Screening of films that contain cadmium: mean nearest-neighbour distance and surface energy

The 7 films that contain cadmium considered here were each calculated with bond-order, using LAMMPS, and their mean nearest-neighbour distance and surface energy are collected in the table.

```
crystal          crystal structure    film  mean nearest-neighbour distance (Å)  surface energy (J/m²)
CdTe(110)              zinc blende  11.5 Å                                 2.80                   0.57
ZnCd4Te5(11-20)                R3m   9.1 Å                                 2.74                   0.58
ZnCd2Te3(010)                 Imm2   6.7 Å                                 2.68                   0.59
Cd3Te2Se(010)                 Imm2   6.7 Å                                 2.68                   0.59
Cd2TeSe(100)                Pmn2_1   8.9 Å                                 2.65                   0.64
ZnCdTe2(110)                 I-42d   8.9 Å                                 2.65                   0.65
CdSe(110)              zinc blende  10.8 Å                                 2.61                   0.75
```

Among the crystals in the table, CdSe(110) has the highest surface energy, at 0.75 J/m², and CdTe(110) has the lowest surface energy, at 0.57 J/m². For most pairs of crystals in the table, the one with the larger mean nearest-neighbour distance has the lower surface energy. Taking separately the 3 crystals that contain selenium, one finds a mean surface energy of 0.66 J/m² for them and of 0.60 J/m² for the rest.